This table holds calculated ionisation energy, band gap, surface energy and electron affinity for 9 films with (11-20) faces. The method is r2SCAN, and the program is GPAW.

```
crystal            crystal structure    film  ionisation energy (eV)  band gap (eV)  surface energy (J/m²)  electron affinity (eV)
Al2CO(11-20)                   P-6m2   3.5 Å                     5.7            2.6                  1.258                     3.1
Cd2PCl(11-20)                    R3m  10.8 Å                     5.1            1.2                  0.238                     3.9
Mg3HgSe2S2(11-20)               P3m1   8.3 Å                     6.3            2.5                  0.460                     3.8
Al2InSb3(11-20)                 P3m1   8.9 Å                     5.0            1.1                  0.547                     4.0
In3AsPN(11-20)                  P3m1   7.9 Å                     5.3            0.8                  0.443                     4.5
MgSiN2(11-20)                   R-3m   5.7 Å                     4.8            2.8                  1.853                     2.1
Sn3TeSeS(11-20)                 P3m1   6.4 Å                     4.6            0.6                  0.321                     4.0
AlAs(11-20)                 wurtzite  14.0 Å                     5.6            1.8                  0.781                     3.8
GaInS3(11-20)                    R3c   6.4 Å                     6.5            1.6                  0.389                     4.9
```

The band gap ranges from 0.6 eV for Sn3TeSeS(11-20) up to 2.8 eV for MgSiN2(11-20). Crystals with a larger electron affinity mostly have a smaller band gap.

GaInS3(11-20) and Sn3TeSeS(11-20) go against this. GaInS3(11-20) has the larger electron affinity, 4.9 eV to 4.0 eV, while its band gap of 1.6 eV is larger than the 0.6 eV of Sn3TeSeS(11-20). If we group by whether the crystals contain indium, the 3 that do average 1.2 eV in band gap, and the others 1.9 eV.